Below are calculated Fermi velocity and density of states near the Fermi level for 11 crystals of three elements. Method: PBE, program: FLEUR MaX-R8.1. Before these calculations, the structures had been relaxed with PBEsol. Mean atomic mass comes from the formula alone, not from the calculations.

| crystal | mean Fermi velocity (×10⁵ m/s) | mean atomic mass (u) | DOS within 0.2 eV of the Fermi level (states/eV per atom) |
|---|---|---|---|
| ScCrMo2 (P2/m) | 3.5 | 72.21 | 1.1 |
| ZrVHg (I4mm) | 2.8 | 114.25 | 1.1 |
| WSiGe2 (P-4m2) | 3.0 | 89.30 | 1.0 |
| MnCoTe2 (P-3m1) | 3.3 | 92.27 | 0.7 |
| AlNi2W (Heusler) | 3.9 | 82.05 | 0.6 |
| ZrMoN2 (R-3m) | 4.8 | 53.80 | 0.5 |
| Sc2SiGe (Amm2) | 4.4 | 47.66 | 0.5 |
| InCuAu (half-Heusler) | 10.9 | 125.11 | 0.4 |
| TiMoN2 (P-3m1) | 3.7 | 42.96 | 0.3 |
| HfNbN (P3m1) | 3.6 | 95.13 | 0.2 |
| MgZn2Cu (Heusler) | 12.3 | 54.65 | 0.2 |

Mean density of states near the Fermi level: 0.3 states/eV per atom for the 3 crystals that contain nitrogen, 0.7 states/eV per atom for all others. Fermi velocity and density of states near the Fermi level tend to move in opposite directions here. The crystals with a higher Fermi velocity mostly show a lower density of states near the Fermi level. Compare ZrMoN2 and HfNbN: ZrMoN2 has a Fermi velocity of 4.8 ×10⁵ m/s and HfNbN one of 3.6 ×10⁵ m/s, so ZrMoN2 has the higher Fermi velocity. Its density of states near the Fermi level is higher, though: 0.5 states/eV per atom for ZrMoN2, 0.2 states/eV per atom for HfNbN.